## Computed band gaps for crystals with the fluorite structure

We calculate band gaps for 7 crystals with the fluorite structure with rSCAN, running VASP, and list the results below. We take structures that were relaxed beforehand with r2SCAN, not with the method of these calculations. The mean atomic mass is not a calculated result. It follows directly from the formula.

| crystal | band gap (eV) | mean atomic mass (u) |
|---|---|---|
| IrO2 | 0.0 | 75 |
| TiH2 | 0.0 | 17 |
| SnO2 | 0.8 | 50 |
| ZnF2 | 4.2 | 34 |
| PbF2 | 4.9 | 82 |
| SrF2 | 7.5 | 42 |
| CaF2 | 8.0 | 26 |

The mean atomic mass and the band gap vary here without any clear connection. For the 4 entries that contain fluorine, the mean band gap comes to 6.2 eV. The other entries give 0.3 eV.